**Calculated mean nearest-neighbour distance and formation energy of crystals of space group Pm-3m that contain silicon**

I used Quantum ESPRESSO 7.5 with PBE to calculate the mean nearest-neighbour distance and formation energy for 14 crystals of space group Pm-3m that contain silicon. The table gives the values I obtained. I did not calculate the mean atomic mass, since it can be worked out from the chemical formula alone.

```
crystal   mean nearest-neighbour distance (Å)  mean atomic mass (u)  formation energy (eV/atom)
Ba3SiSe                                3.3159                103.81                       −0.58
Ba3SiS                                 3.2229                 94.43                       −0.71
La3InSi                                3.0858                111.93                       −0.25
Ba3SiO                                 2.9217                 91.21                       −1.17
SiPb3O                                 2.7052                133.14                       −0.03
Nb4Si3C                                2.4998                 58.49                       −0.05
Cd3SiO                                 2.4950                 76.26                        0.08
Ni3RuSi8                               2.3698                 41.82                       −0.37
NiRu3Si8                               2.3668                 48.88                       −0.30
Co3RuSi8                               2.3396                 41.88                       −0.38
CoNi3Si8                               2.3297                 38.31                       −0.40
MgNi3Si                                2.2888                 45.69                        0.02
ZnNi3Si                                2.2660                 53.91                        0.29
NbSi3N4                                2.1626                 29.15                        0.18
```

Crystals with a higher mean atomic mass mostly have a larger mean nearest-neighbour distance as well, though this is a tendency and not a strict rule. An example that breaks the pattern is ZnNi3Si compared with Ni3RuSi8. Its mean atomic mass (53.91 u) is higher than that of Ni3RuSi8 (41.82 u), and still its mean nearest-neighbour distance (2.2660 Å) is smaller than the 2.3698 Å of Ni3RuSi8. The crystals Ba3SiO 2.9217 Å, Ba3SiS 3.2229 Å, Ba3SiSe 3.3159 Å differ only in one element, which moves down a group. Along this series the mean nearest-neighbour distance increases every time. I found the largest mean nearest-neighbour distance for Ba3SiSe, at 3.3159 Å, while the smallest belongs to NbSi3N4, at 2.1626 Å.